For 10 point defects in crystals that contain niobium, the maximum shift of a host atom and density of states near the Fermi level were calculated with r2SCAN+D3(BJ), using the unnamed code, and are collected in the table below.

```
crystal,crystal structure,defect,max. shift of a host atom (Å),DOS within 0.4 eV of the Fermi level (states/eV per atom)
Nb3Mo13,Pm-3m,"Nb vacancy, cell of 31 atoms",0.04,0.6
NbMoN2,P-6m2,"Mo-on-Nb antisite, cell of 48 atoms",0.03,0.5
NbSeS,Pm,"H interstitial, cell of 37 atoms",0.13,0.5
Nb6BC3,Amm2,"B-on-C antisite (next to 1 C and 8 Nb), cell of 30 atoms",0.33,0.4
TiNb2PtS8,P3m1,"S interstitial, cell of 37 atoms",0.53,0.4
NbW3Se8,Pmm2,"Nb-on-W antisite (site 1 of 3), cell of 24 atoms",0.08,0.3
NbWSe4,P-6m2,"Nb vacancy, cell of 53 atoms",0.14,0.3
NbWMo2S8,Cm,"S vacancy (site 3 of 8), cell of 23 atoms",0.04,0.3
TaNb3VN5,P3m1,"Nb vacancy (site 1 of 3), cell of 39 atoms",0.16,0.2
NbW3S8,Pmm2,"Li interstitial, cell of 25 atoms",0.09,0.1
```

In this table, the maximum shift of a host atom and the density of states near the Fermi level show no clear relation to each other. With 0.6 states/eV per atom, the density of states near the Fermi level of the Nb vacancy in Nb3Mo13 is the highest in the table. The density of states near the Fermi level of the Li interstitial in NbW3S8, 0.1 states/eV per atom, is the lowest.